## Calculated surface energy, density of states near the Fermi level and mean nearest-neighbour distance of films that contain germanium

The table lists 11 films that contain germanium with their surface energy, density of states near the Fermi level and mean nearest-neighbour distance. We calculate all values with r2SCAN in VASP 6.6.1.

```
crystal           crystal structure    film  surface energy (J/m²)  DOS within 0.2 eV of the Fermi level (states/eV per atom)  mean nearest-neighbour distance (Å)
Na6ZnGe2(010)                  C2/m  10.4 Å                   0.48                                                       0.20                                2.763
PdIrGe2(010)                 Pmc2_1  18.6 Å                   1.58                                                       0.20                                2.464
RhGe(001)                      Pnma   6.5 Å                   1.64                                                       0.30                                2.436
LaRhGe3(100)                   I4mm   6.6 Å                   1.03                                                       0.33                                2.583
HfGe2(001)                     Cmcm   7.5 Å                   1.21                                                       0.38                                2.615
CoNiSi3Ge(11-20)                R3m   3.8 Å                   1.44                                                       0.45                                2.290
TiNbSi2Ge2(100)                  C2   4.3 Å                   1.45                                                       0.47                                2.515
TiTa2Si3Ge3(001)                 C2  13.3 Å                   2.27                                                       0.56                                2.595
TiPdGe(10-10)                 P-62m   7.6 Å                   1.71                                                       0.63                                2.546
VWSi2Ge2(110)                P4/mmm   9.1 Å                   2.07                                                       0.75                                2.536
PdIrGe(100)                  P4/nmm   3.8 Å                   1.58                                                       0.92                                2.489
```

Compare the mean nearest-neighbour distance with the surface energy. No clear trend links them in this set.